## Table of band gap and effective electron mass for crystals of three elements

For 6 crystals of three elements I computed band gap and effective electron mass at the PBE level in CP2K 2026.2. The table gives the values. For the structures, I used those obtained earlier by relaxation with PBEsol. The column with the mean atomic mass comes from the formulas, not from the calculations.

| crystal | band gap (eV) | electron mass (mₑ) | mean atomic mass (u) |
|---|---|---|---|
| Al3BN4 (Pm) | 4.329 | 0.390 | 18.47 |
| TiSiO4 (F-43m) | 4.049 | 3.532 | 23.32 |
| MgZrO3 (Pnma) | 4.133 | 1.040 | 32.71 |
| TaNb2N5 (Cmc2_1) | 0.936 | 0.404 | 54.60 |
| Ba3AlAs3 (Cmce) | 0.589 | 0.616 | 94.82 |
| AgAuO (Cmme) | 0.438 | 0.419 | 106.95 |

Of all the crystals, Al3BN4 has the largest band gap, at 4.329 eV, and AgAuO has the smallest, at 0.438 eV. On the whole, a higher mean atomic mass goes with a smaller band gap in this table. MgZrO3 and TiSiO4 are an exception. MgZrO3 has the higher mean atomic mass (32.71 u against 23.32 u). Yet its band gap is larger, at 4.133 eV against 4.049 eV.